In this example, VASP and PBE were used to calculate the density of states near the Fermi level, outward shift of the neighbours, maximum shift of a host atom and defect formation energy for 7 point defects in crystals that contain cobalt, and the results are collected in the table below.

| crystal | crystal structure | defect | DOS within 0.4 eV of the Fermi level (states/eV per atom) | mean outward shift of neighbours (Å) | max. shift of a host atom (Å) | defect formation energy (eV) |
|---|---|---|---|---|---|---|
| CoNi2S4 | spinel | Ni-on-Co antisite, cell of 28 atoms | 0.57 | 0.047 | 0.0 | 0.059 |
| TiNbCo4 | F-43m | Nb-on-Co antisite, cell of 24 atoms | 1.42 | 0.039 | 0.1 | 0.824 |
| Al12CoRu | Amm2 | Al vacancy (next to 9 Al and 2 Ru), cell of 27 atoms | 0.32 | −0.056 | 0.2 | 0.898 |
| Co2NiSi6 | P-3m1 | Si vacancy (next to 3 Co, 1 Ni and 6 Si), cell of 35 atoms | 0.31 | −0.007 | 0.1 | 2.133 |
| CoSi2 | I4/mmm | Si vacancy, −1.2% biaxial strain in the (001) plane, cell of 23 atoms | 0.45 | −0.018 | 0.0 | 2.364 |
| CaCo2As2 | I4/mmm | Ca vacancy, cell of 24 atoms | 0.67 | 0.005 | 0.0 | 2.654 |
| Co3NiSi8 | Cmmm | Co vacancy (site 1 of 2), cell of 23 atoms | 0.29 | −0.036 | 0.1 | 2.801 |

- The highest density of states near the Fermi level belongs to the Nb-on-Co antisite in TiNbCo4, at 1.42 states/eV per atom. At the other end sits the Co vacancy in Co3NiSi8, whose density of states near the Fermi level of 0.29 states/eV per atom is the lowest in the table.
- As a general pattern, the outward shift of the neighbours tends to be larger where the density of states near the Fermi level is higher. Some crystals may not follow it.
- Exceptions do occur, such as the Nb-on-Co antisite in TiNbCo4 compared with the Ni-on-Co antisite in CoNi2S4. With 1.42 states/eV per atom against 0.57 states/eV per atom, the Nb-on-Co antisite in TiNbCo4 has the higher density of states near the Fermi level, but its outward shift of the neighbours (0.039 Å) is smaller than that of the Ni-on-Co antisite in CoNi2S4 (0.047 Å).
- Of the crystals listed, 3 contain silicon. Their mean density of states near the Fermi level is 0.35 states/eV per atom, while the others have a mean of 0.74 states/eV per atom.

Keep in mind that the defects are neutral and that their energies are given for exchange of atoms with the pure elements.